**Niobium vacancies and their outward shift of the neighbours, maximum shift of a host atom and density of states near the Fermi level**

This covers 7 niobium vacancies. For each one the table gives outward shift of the neighbours, maximum shift of a host atom and density of states near the Fermi level, calculated with r2SCAN in the unnamed plane-wave code.

| crystal | crystal structure | defect | mean outward shift of neighbours (Å) | max. shift of a host atom (Å) | DOS within 0.4 eV of the Fermi level (states/eV per atom) |
|---|---|---|---|---|---|
| Nb3Mo13 | Pm-3m | Nb vacancy, cell of 31 atoms | -0.041 | 0.041 | 0.6 |
| Ta2Nb3N5 | P-6m2 | Nb vacancy (site 2 of 2), cell of 39 atoms | 0.074 | 0.160 | 0.2 |
| NbS2 | – | Nb vacancy, sheet, cell of 35 atoms | 0.201 | 0.203 | 0.6 |
| Nb3AlC2 | P6_3/mmc | Nb vacancy (3-fold site), cell of 47 atoms | 0.002 | 0.101 | 0.3 |
| HfNbCN | R3m | Nb vacancy, cell of 27 atoms | 0.080 | 0.132 | 0.2 |
| TaNb4N5 | P-6m2 | Nb vacancy (site 1 of 2), cell of 39 atoms | 0.077 | 0.159 | 0.2 |
| TaNbP2 | Imm2 | Nb vacancy, cell of 31 atoms | 0.027 | 0.042 | 0.4 |

The Nb vacancy in NbS2 has the largest maximum shift of a host atom, at 0.203 Å. The Nb vacancy in Nb3Mo13 has the smallest, at 0.041 Å. Crystals with a larger maximum shift of a host atom mostly have a larger outward shift of the neighbours as well. It's a tendency, not a rule. It doesn't hold for every pair. The Nb vacancy in Ta2Nb3N5 has a maximum shift of a host atom of 0.160 Å and the Nb vacancy in HfNbCN one of 0.132 Å. Still, the outward shift of the neighbours of the Nb vacancy in Ta2Nb3N5 (0.074 Å) is smaller than that of the Nb vacancy in HfNbCN (0.080 Å). The mean maximum shift of a host atom is 0.150 Å for the 3 crystals that contain nitrogen. For all others it is 0.097 Å.